# Lattice parameter a and Debye temperature across crystals of space group Pa-3

Here we give calculated lattice parameter a and Debye temperature for 7 crystals of space group Pa-3. All values come from PBE runs in the unnamed plane-wave code.

| crystal | a (Å) | elastic Debye temperature (K) |
|---|---|---|
| MoTe2 | 6.7618 | 259.51 |
| MnTe2 | 6.6847 | 214.12 |
| RuTe2 | 6.4646 | 345.57 |
| PdSe2 | 6.2677 | 191.40 |
| OsS2 | 5.6621 | 514.50 |
| RuS2 | 5.6489 | 597.89 |
| FeS2 | 5.4033 | 721.25 |

Across the table, lattice parameter a and Debye temperature mostly move in opposite directions, a larger lattice parameter a usually meaning a lower Debye temperature. Despite a lattice parameter a of 6.7618 Å, larger than the 6.2677 Å of PdSe2, MoTe2 has a Debye temperature of 259.51 K, which is higher than the 191.40 K of PdSe2.